Table 1 gives calculated values of density of states near the Fermi level and outward shift of the neighbours for 9 point defects in crystals that contain tungsten. The calculations used r2SCAN and were run in VASP.

```
crystal   crystal structure                                            defect  DOS within 0.4 eV of the Fermi level (states/eV per atom)  mean outward shift of neighbours (Å)
ReWO6                  Cmmm         O vacancy (site 6 of 6), cell of 23 atoms                                                        0.3                                 0.151
HfTiW2O8               Cmm2  Hf-on-W antisite (site 2 of 2), cell of 24 atoms                                                        0.3                                 0.088
WMoN2              P6_3/mmc                       W vacancy, cell of 31 atoms                                                        0.3                                 0.038
IrWO5                  Amm2                Ir-on-W antisite, cell of 28 atoms                                                        0.3                                 0.038
WMo               CsCl type                       W vacancy, cell of 31 atoms                                                        0.5                                −0.015
NbW4                 I4/mmm                W-on-Nb antisite, cell of 25 atoms                                                        0.4                                −0.017
WMo3N4                P-6m2        N vacancy (next to 6 Mo), cell of 31 atoms                                                        0.4                                −0.024
CuPt2W               P4/mmm               Cu-on-Pt antisite, cell of 32 atoms                                                        0.4                                −0.036
Ta2W                 P4/mmm        Ta vacancy (next to 8 W), cell of 23 atoms                                                        1.0                                −0.040
```

At 0.151 Å, the outward shift of the neighbours of the O vacancy in ReWO6 is the largest in the set. At −0.040 Å, that of the Ta vacancy in Ta2W is the smallest. Crystals with a larger outward shift of the neighbours tend to have a lower density of states near the Fermi level.

One exception concerns the W vacancy in WMo and the N vacancy in WMo3N4. Of the two, the W vacancy in WMo has the larger outward shift of the neighbours, at −0.015 Å compared with −0.024 Å. Its density of states near the Fermi level of 0.5 states/eV per atom is nevertheless higher than the 0.4 states/eV per atom found for the N vacancy in WMo3N4. The mean outward shift of the neighbours is 0.092 Å over the 3 crystals that contain oxygen. Over all other crystals it is −0.016 Å.